# Band gaps for a set of crystals of space group P3m1 that contain sulfur

For this report I calculated the band gaps of 7 crystals of space group P3m1 that contain sulfur, using PBEsol+D3 in GPAW 26.7.0, and the results are gathered in the table below. Prior to the calculations reported here, each structure was relaxed with PBEsol. The mean atomic mass in the table is not a calculated result, as it follows directly from the chemical formula.

| crystal | mean atomic mass (u) | band gap (eV) |
|---|---|---|
| Zn2Cd2TeS3 | 72.42 | 0.00 |
| Cd6TeSe4S | 95.83 | 0.00 |
| Zn6TeSe4S | 72.32 | 0.38 |
| Zn3Cd3SeS5 | 64.39 | 1.12 |
| CdZnS2 | 60.48 | 1.27 |
| MgCdS2 | 50.21 | 1.72 |
| MgZn2S3 | 41.87 | 2.24 |

In most cases a higher mean atomic mass goes with a smaller band gap.